Distance to the site's neighbours and change in volume per atom of point defects in crystals that contain platinum

For 10 point defects in crystals that contain platinum, the distance to the site's neighbours and change in volume per atom were calculated with SevenNet-0 using SevenNet, and the results are given below.

```
crystal    crystal structure                      defect  mean distance to neighbours (Å)  change in volume (%)
La2AuPt                 Amm2                      25% Sr                             3.20                   0.8
Pt2Sn3              P6_3/mmc                    16.7% Bi                             3.00                   2.5
Pt5Rh3                I4/mmm  Ag-doped, cell of 32 atoms                             2.79                   0.3
Pt5Rh                 P4/mmm  Cu-doped, cell of 54 atoms                             2.76                  -0.4
AlPt                   P2_13  Ga-doped, cell of 32 atoms                             2.73                   0.7
Pt2SiGe                 Pmma  As-doped, cell of 32 atoms                             2.66                   0.3
Fe3CoNiPt               P4mm                    16.7% Al                             2.62                   1.3
FeNi4Pt                 P3m1                    6.25% Li                             2.58                   0.2
PtO                 P4_2/mmc  Au-doped, cell of 32 atoms                             2.24                   0.8
CoPtO2                  R-3m                      25% Ag                             2.12                   8.9
```

The change in volume per atom showed no clear dependence on distance to the site's neighbours across the table. The largest distance to the site's neighbours was found for La2AuPt with 25% Sr, at 3.20 Å. The smallest distance to the site's neighbours belonged to CoPtO2 with 25% Ag, at 2.12 Å.